## The mean nearest-neighbour distance and surface energy of films with (110) faces that contain nickel

I ran MEAM calculations in LAMMPS for 10 films with (110) faces that contain nickel, and the table gives the mean nearest-neighbour distance and surface energy that came out of them.

| crystal | crystal structure | film | mean nearest-neighbour distance (Å) | surface energy (J/m²) |
|---|---|---|---|---|
| Mn2FeNi(110) | P4/mmm | 8.0 Å | 2.4967 | 1.423 |
| Ni4W(110) | I4/m | 12.0 Å | 2.4894 | 1.879 |
| NiPd(110) | P4/mmm | 11.3 Å | 2.5969 | 1.716 |
| NiCu3(110) | Pmmm | 8.3 Å | 2.4877 | 1.241 |
| Al2CoNi(110) | P4/mmm | 6.1 Å | 2.4210 | 1.491 |
| Al4Ni3(110) | C2/m | 3.6 Å | 2.4320 | 1.325 |
| Al5CoNi4(110) | P4/mmm | 4.0 Å | 2.4355 | 1.499 |
| MnFeNi2(110) | P4mm | 5.2 Å | 2.4756 | 1.948 |
| Fe3Co2Ni(110) | P4/mmm | 6.1 Å | 2.4306 | 2.245 |
| MnNi2(110) | I4/mmm | 5.6 Å | 2.4685 | 1.824 |

In this table I see no clear relation between the surface energy and the mean nearest-neighbour distance. The largest mean nearest-neighbour distance in the table belongs to NiPd(110), at 2.5969 Å, and the smallest to Al2CoNi(110), at 2.4210 Å.